Calculations with LDA in GPAW were made for 7 crystals of space group Pmm2, and the lattice parameter a and shear modulus obtained from them are listed below. Calculations of this kind did not show whether all of these crystals could be made, and some of them existed only on paper.

```
crystal         a (Å)  shear modulus (GPa)
Al4AsP3        3.8799                   46
AlGaSbP        4.0648                   39
MgZn2CdO4      3.2458                   35
SiGeSn2        4.1918                   34
AlGaIn2Sb2As2  4.2484                   29
AlGaIn2Sb4     4.4193                   27
Cd3HgTe2Se2    4.4055                   15
```

As a tendency, the shear modulus decreased across the table as the lattice parameter a increased. One exception was Al4AsP3: its lattice parameter a was larger than that of MgZn2CdO4 (3.8799 Å against 3.2458 Å), yet its shear modulus, 46 GPa, was higher than the 35 GPa of MgZn2CdO4. The shear modulus ranged from 15 GPa for Cd3HgTe2Se2 to 46 GPa for Al4AsP3.